**Electron affinity and band gap in single layers that contain selenium**

This table covers 11 single layers that contain selenium. It shows electron affinity and band gap. Each value is an HSE06 result from the unnamed code. Before these calculations, the crystal structures had been relaxed with another method, PBEsol.

```json
[
  {"crystal": "SnSe2", "electron affinity (eV)": 5.045, "band gap (eV)": 1.44},
  {"crystal": "ZrSe2", "electron affinity (eV)": 5.016, "band gap (eV)": 1.03},
  {"crystal": "Y2Te2Se", "electron affinity (eV)": 4.859, "band gap (eV)": 1.41},
  {"crystal": "HfSe2", "electron affinity (eV)": 4.809, "band gap (eV)": 1.16},
  {"crystal": "Bi2Te2Se", "electron affinity (eV)": 4.400, "band gap (eV)": 1.37},
  {"crystal": "P2Te2Se", "electron affinity (eV)": 3.724, "band gap (eV)": 0.97},
  {"crystal": "GaInSe2", "electron affinity (eV)": 3.687, "band gap (eV)": 2.13},
  {"crystal": "AlGaIn2Se4", "electron affinity (eV)": 3.507, "band gap (eV)": 2.31},
  {"crystal": "AlInSe2", "electron affinity (eV)": 3.466, "band gap (eV)": 2.32},
  {"crystal": "Ga6Te4SeS", "electron affinity (eV)": 3.233, "band gap (eV)": 2.42},
  {"crystal": "Ga3Te2Se", "electron affinity (eV)": 3.221, "band gap (eV)": 2.33}
]
```

Band gap spans from 0.97 eV for P2Te2Se to 2.42 eV for Ga6Te4SeS. So Ga6Te4SeS has the largest band gap and P2Te2Se the smallest band gap. As a rule, a larger band gap goes with a smaller electron affinity. Some crystals may not follow it. Not every crystal fits. SnSe2 has a larger band gap than P2Te2Se (1.44 eV against 0.97 eV), but a larger electron affinity (5.045 eV against 3.724 eV). The 4 crystals that contain gallium have a mean band gap of 2.30 eV. The others average 1.39 eV.